For 12 crystals that contain molybdenum, the table gives electron mean free path at 300 K, density, phonon-limited resistivity at 300 K and mean nearest-neighbour distance as calculated with PBEsol in the unnamed plane-wave code.

| crystal | electron mean free path at 300 K (nm) | density (g/cm³) | resistivity from phonons at 300 K (μΩ cm) | mean nearest-neighbour distance (Å) |
|---|---|---|---|---|
| Ti2Mo2CN (I-4m2) | 1.73 | 7.017 | 79 | 2.014 |
| Ta2MoCN2 (Amm2) | 16.74 | 12.331 | 15 | 2.052 |
| TiMoSi4 (F222) | 9.38 | 5.250 | 24 | 2.502 |
| Ti2MoSi6 (C222) | 15.23 | 4.898 | 16 | 2.532 |
| TiMoSi4 (C2/m) | 10.42 | 5.223 | 14 | 2.608 |
| TiMo3 (Fm-3m) | 9.84 | 9.160 | 7 | 2.704 |
| W2Mo3 (I4/mmm) | 13.84 | 14.079 | 6 | 2.718 |
| TaMo5 (P4/mmm) | 15.54 | 11.674 | 5 | 2.720 |
| TaPt6Mo (P-6m2) | 7.21 | 19.770 | 28 | 2.722 |
| W5Mo3 (P4/mmm) | 15.76 | 16.115 | 5 | 2.722 |
| TaMo3 (P4/mmm) | 18.54 | 12.289 | 4 | 2.730 |
| TiTaMo2 (Heusler) | 4.85 | 11.033 | 12 | 2.740 |

As a rule, a higher phonon-limited resistivity at 300 K goes with a shorter electron mean free path at 300 K in this table. Against the trend, the electron mean free path at 300 K of Ta2MoCN2 (16.74 nm) is longer than that of W2Mo3 (13.84 nm), even though the phonon-limited resistivity at 300 K of Ta2MoCN2 is higher, 15 μΩ cm against 6 μΩ cm.

TaMo3 shows the longest electron mean free path at 300 K here (18.54 nm), Ti2Mo2CN the shortest (1.73 nm). For the 6 crystals that contain titanium, the mean electron mean free path at 300 K comes to 8.57 nm. The other crystals give a mean of 14.60 nm.